Calculations with r2SCAN in VASP provide the mean nearest-neighbour distance, work function and density of states near the Fermi level of the 9 films with (10-10) faces gathered in the table below.

| crystal | crystal structure | film | mean nearest-neighbour distance (Å) | work function (eV) | DOS within 0.2 eV of the Fermi level (states/eV per atom) |
|---|---|---|---|---|---|
| LiC6(10-10) | P6/mmm | 7.5 Å | 1.48 | 5.69 | 0.272 |
| PdIr5(10-10) | P-3m1 | 4.7 Å | 2.58 | 5.30 | 1.453 |
| FePdTe2(10-10) | P-3m1 | 10.3 Å | 2.73 | 4.94 | 0.563 |
| VMoN2(10-10) | P-3m1 | 4.8 Å | 2.02 | 4.55 | 0.500 |
| HfReSi(10-10) | P-62m | 6.0 Å | 2.55 | 4.25 | 0.579 |
| NbMo2(10-10) | P-3m1 | 15.5 Å | 2.66 | 3.95 | 0.672 |
| Sc2CO(10-10) | R-3m | 4.6 Å | 2.07 | 3.77 | 0.334 |
| ZrAlNi(10-10) | P-62m | 17.8 Å | 2.55 | 3.69 | 0.570 |
| YGaPt(10-10) | P-62m | 12.6 Å | 2.73 | 3.35 | 0.634 |

A tendency can be seen between the two properties, in that a higher density of states near the Fermi level usually comes with a larger mean nearest-neighbour distance. The tendency does not hold everywhere. Compared with FePdTe2(10-10), PdIr5(10-10) has the higher density of states near the Fermi level (1.453 states/eV per atom against 0.563 states/eV per atom) but a mean nearest-neighbour distance that is smaller, 2.58 Å against 2.73 Å.